**Crystals that contain sulfur: band gap and net spin moment per atom**

We calculated the band gap and net spin moment per atom of 15 crystals that contain sulfur with HSE06, using VASP 6.6.1. The values are collected below. The geometries used here were relaxed with r2SCAN in a separate step. Mean atomic masses come directly from the formulas, not from the calculations.

| crystal | band gap (eV) | mean atomic mass (u) | net moment per atom (μB) |
|---|---|---|---|
| Mn2CdSe2S (Imm2) | 1.58 | 68.71 | 1.7 |
| MnCr2S4 (spinel) | 1.87 | 41.02 | 1.6 |
| MnZnS2 (P3m1) | 2.35 | 46.11 | 1.2 |
| MnAlSbS (R3m) | 1.26 | 58.94 | 1.2 |
| ScMnS2 (P4/mmm) | 0.00 | 41.00 | 1.1 |
| Cr2HgS4 (spinel) | 0.99 | 61.83 | 0.9 |
| Sc3MnS4 (Pm-3m) | 0.00 | 39.76 | 0.4 |
| CoS2 (Pa-3) | 0.00 | 41.02 | 0.3 |
| MnS2 (Pa-3) | 1.16 | 39.69 | 0.3 |
| Sr2NiSO6 (I4/m) | 2.76 | 36.20 | 0.2 |
| AlMo4S8 (F-43m) | 0.00 | 51.33 | 0.1 |
| ScCr2CuS4 (P4/mmm) | 0.58 | 42.59 | 0.0 |
| Cr4Se3S3 (R3) | 0.78 | 54.11 | 0.0 |
| MnCdS2 (Cm) | 2.64 | 57.87 | 0.0 |
| LaCrS3 (R-3c) | 1.41 | 57.42 | 0.0 |

The 8 crystals that contain manganese have a mean net spin moment per atom of 0.9 μB, the others one of 0.2 μB. No clear trend connects the net spin moment per atom with the band gap here.